## Calculated substitution energy and maximum gap near the Fermi level of germanium-doped crystals

All values in the table are calculated. They cover the substitution energy and maximum gap near the Fermi level of 18 germanium-doped crystals and come from r2SCAN runs in VASP 6.6.1.

| crystal | crystal structure | defect | substitution energy (eV) | max. gap near the Fermi level (eV) |
|---|---|---|---|---|
| AlGa3Sb4 | P3m1 | Ge-doped, cell of 32 atoms | 0.644 | 0.42 |
| ZnSiP2 | I-42d | Ge-doped, cell of 32 atoms | 0.483 | 1.57 |
| CdS | wurtzite | Ge-doped, cell of 36 atoms | 1.967 | 0.99 |
| AlBP2 | P3m1 | Ge-doped, cell of 36 atoms | 0.256 | 0.24 |
| AlGaAsP | R3m | Ge-doped, cell of 28 atoms | 2.303 | 1.63 |
| Al2AsP | R3m | Ge-doped, cell of 28 atoms | 2.322 | 1.38 |
| AlCuS2 | I-42d | Ge-doped, cell of 32 atoms | 3.322 | 1.03 |
| InN | zinc blende | Ge-doped, cell of 32 atoms | 3.025 | 0.20 |
| Mg2InPN4 | Pmn2_1 | Ge-doped, cell of 64 atoms | 1.397 | 1.64 |
| CdSnO3 | Pnma | Ge-doped, cell of 40 atoms | 0.553 | 1.58 |
| AlGaSbAs | Pmm2 | Ge-doped, cell of 32 atoms | 1.311 | 0.45 |
| BeSnAs2 | I-42d | Ge-doped, cell of 32 atoms | 0.188 | 0.87 |
| TiO2 | Fd-3m | Ge-doped, cell of 24 atoms | 4.436 | 3.90 |
| SrBi2O6 | P-31m | Ge-doped, cell of 27 atoms | -0.839 | 1.46 |
| TlS | I4/mcm | Ge-doped, cell of 32 atoms | -0.233 | 0.49 |
| GaInN2 | Cm | Ge-doped, cell of 36 atoms | 1.473 | 0.65 |
| BeAg2SiS4 | I-4 | Ge-doped, cell of 40 atoms | 1.043 | 2.39 |
| ScAl2InN4 | I-4 | Ge-doped, cell of 32 atoms | 1.716 | 2.83 |

Knowing the maximum gap near the Fermi level of a crystal here says little about its substitution energy. At the top end, Ge-doped TiO2 reaches a substitution energy of 4.436 eV, and at the bottom end Ge-doped SrBi2O6 has -0.839 eV.

The defects are neutral, and their energies are for atoms exchanged with the pure elements.